Crystals of space group R3m, effective hole mass, effective electron mass and band gap

The data set covers 17 crystals of space group R3m. For each of them the table gives the effective hole mass, effective electron mass and band gap, calculated with GLLB-SC in GPAW 26.7.0. I took the crystal structures as relaxed with PBE and did not relax them again.

| crystal | hole mass (mₑ) | electron mass (mₑ) | band gap (eV) |
|---|---|---|---|
| ZnCdTe2 | 0.19 | 0.08 | 1.19 |
| AlBAs2 | 0.22 | 0.11 | 0.76 |
| AlGaAsP | 0.26 | 0.14 | 1.93 |
| Ga2CS | 0.29 | 0.15 | 1.78 |
| Zn3Be2Te3Se2 | 0.31 | 0.16 | 1.42 |
| MgHgS2 | 0.41 | 0.16 | 1.76 |
| GaAlN2 | 0.48 | 0.24 | 4.10 |
| ZnSiN2 | 0.86 | 0.25 | 1.73 |
| SiSnC2 | 0.41 | 0.33 | 1.93 |
| GaAlP2 | 0.30 | 0.34 | 2.68 |
| AlBiO3 | 1.74 | 0.37 | 5.01 |
| Sr2IBrCl2 | 1.78 | 0.38 | 7.68 |
| BaMgTeSe | 0.50 | 0.42 | 3.36 |
| ZnPbS2 | 0.71 | 0.56 | 2.01 |
| ZrSiC2 | 1.00 | 0.59 | 2.07 |
| KBrO3 | 1.69 | 0.92 | 6.11 |
| BaTiO3 | 1.93 | 1.60 | 4.65 |

I see a tendency for crystals with a larger effective electron mass to have a larger effective hole mass too, with some exceptions. Compare GaAlP2 with GaAlN2. With 0.34 mₑ against 0.24 mₑ, GaAlP2 has a larger effective electron mass, yet its effective hole mass of 0.30 mₑ is smaller than the 0.48 mₑ of GaAlN2. I split the table into the 3 crystals that contain oxygen and the others. The mean effective electron mass is 0.96 mₑ for the first group and 0.28 mₑ for the second.